### Substitution energy, distance to the site's neighbours and change in volume per atom for a set of molybdenum-doped crystals

This table lists the substitution energy, distance to the site's neighbours and change in volume per atom of 14 molybdenum-doped crystals. All values were calculated with PBE in Quantum ESPRESSO.

\begin{tabular}{lrrrrr}
\hline
crystal & crystal structure & defect & substitution energy (eV) & mean distance to neighbours (Å) & change in volume (\%) \\
\hline
ZrHfW4 & F-43m & Mo-doped, cell of 24 atoms & 1.7 & 3.180 & -1.02 \\
Ti & hcp & Mo-doped, cell of 36 atoms & 0.6 & 2.890 & -0.36 \\
Al4W & I4/m & Mo-doped, cell of 25 atoms & -0.5 & 2.789 & -0.03 \\
Tc & fcc & Mo-doped, cell of 27 atoms & 0.3 & 2.764 & 0.40 \\
Mn4Al11 & P-1 & Mo-doped, cell of 30 atoms & 0.2 & 2.677 & 2.21 \\
WSi2 & I4/mmm & Mo-doped, cell of 27 atoms & -0.5 & 2.625 & -0.08 \\
NiCu & P4/mmm & Mo-doped, cell of 32 atoms & -0.7 & 2.535 & 0.98 \\
HfFe2 & cubic Laves & Mo-doped, cell of 24 atoms & 0.7 & 2.519 & 1.64 \\
ZrN & I4/mmm & Mo-doped, −0.75\% biaxial strain in the (001) plane, cell of 32 atoms & 3.1 & 2.297 & -0.58 \\
Hf3NbN4 & Pm-3m & Mo-doped, cell of 32 atoms & 2.9 & 2.270 & -0.79 \\
TaNbC2 & R-3m & Mo-doped, cell of 28 atoms & 1.4 & 2.252 & -0.49 \\
Ta3NbN4 & Pmm2 & Mo-doped, cell of 32 atoms & 1.5 & 2.230 & -0.47 \\
TaNb3N4 & P-6m2 & Mo-doped, cell of 32 atoms & 1.3 & 2.217 & -0.49 \\
TaNbO5 & Pm & Mo-doped, cell of 28 atoms & 3.0 & 1.972 & -0.39 \\
\hline
\end{tabular}

The highest substitution energy here is that of Mo-doped ZrN, 3.1 eV, and the lowest is that of Mo-doped NiCu, -0.7 eV. Across the table, a higher substitution energy tends to go with a smaller change in volume per atom.

Compare Mo-doped HfFe2 with Mo-doped WSi2. Although Mo-doped HfFe2 has the higher substitution energy (0.7 eV, against -0.5 eV), its change in volume per atom of 1.64 % is larger than the -0.08 % of Mo-doped WSi2. The same happens for Mo-doped TaNbO5 and Mo-doped TaNbC2. Although Mo-doped TaNbO5 has a higher substitution energy (3.0 eV, against 1.4 eV for Mo-doped TaNbC2), its change in volume per atom is larger, at -0.39 % compared with -0.49 %. If you separate the 4 crystals that contain nitrogen from the others, their mean substitution energy is 2.2 eV, against 0.6 eV for the remainder. Defect energies in this set are for neutral defects, with atoms exchanged with the pure elements.